### Exercise: comparing elastic constant C44, formation energy, maximum zone-centre phonon frequency without LO shift and Debye temperature across crystals that contain bismuth

Here we look at 8 crystals that contain bismuth. Their elastic constant C44, formation energy, maximum zone-centre phonon frequency without LO shift and Debye temperature were calculated with PBEsol, using VASP 6.6.1, and are collected in the table.

| crystal | structure | C44 (GPa) | formation energy (eV/atom) | max. phonon at Γ, no LO shift (cm⁻¹) | elastic Debye temperature (K) |
|---|---|---|---|---|---|
| Si3Bi4 | P-43m | 21.62 | 0.305 | 325 | 169.05 |
| In2BiAs | I-42d | 26.01 | -0.053 | 206 | 179.73 |
| SrAl2Bi2 | P6_3/mmc | 23.17 | -0.255 | 382 | 207.50 |
| RbMgBi | P4/nmm | 9.23 | -0.495 | 242 | 159.98 |
| BaPd2Bi2 | P4/mmm | 18.87 | -0.500 | 167 | 175.84 |
| HfRhBi | half-Heusler | 55.14 | -0.664 | 189 | 251.97 |
| AlFeBi2O6 | R3 | 49.33 | -1.718 | 672 | 375.18 |
| Li2TaBiO6 | R3 | 94.81 | -2.031 | 771 | 488.15 |

Looking down the Debye temperature column, the largest value belongs to Li2TaBiO6 (488.15 K) and the smallest to RbMgBi (159.98 K). On the whole, a higher Debye temperature goes with a higher elastic constant C44 in this table. A case that runs against it is SrAl2Bi2, whose Debye temperature of 207.50 K exceeds the 179.73 K of In2BiAs, while its elastic constant C44 of 23.17 GPa is lower than the value for In2BiAs, 26.01 GPa.